**Formation energy and density across a set of crystals of four elements**

The table lists the formation energy and density of 7 crystals of four elements, all calculated with PBE+D4 in CP2K 2026.2.

| crystal | structure | formation energy (eV/atom) | density (g/cm³) |
|---|---|---|---|
| NaBiTeO | P4/nmm | −0.7691 | 6.852 |
| LiGaSeS | P3m1 | −0.6848 | 3.691 |
| Al3Ga3SbN5 | Cm | −0.5679 | 4.992 |
| InBiTeO | P4/nmm | −0.5516 | 8.054 |
| Cu2BiSbS4 | P2_1/m | −0.3506 | 5.753 |
| AlGaInAs3 | P3m1 | −0.2757 | 4.876 |
| GaIn6As5P2 | R3m | −0.1943 | 5.236 |

In this table, the formation energy and the density show no clear relation. On average, the formation energy is −0.3405 eV/atom for the 3 crystals that contain indium and −0.5931 eV/atom for the rest. The formation energy ranges from −0.7691 eV/atom for NaBiTeO to −0.1943 eV/atom for GaIn6As5P2.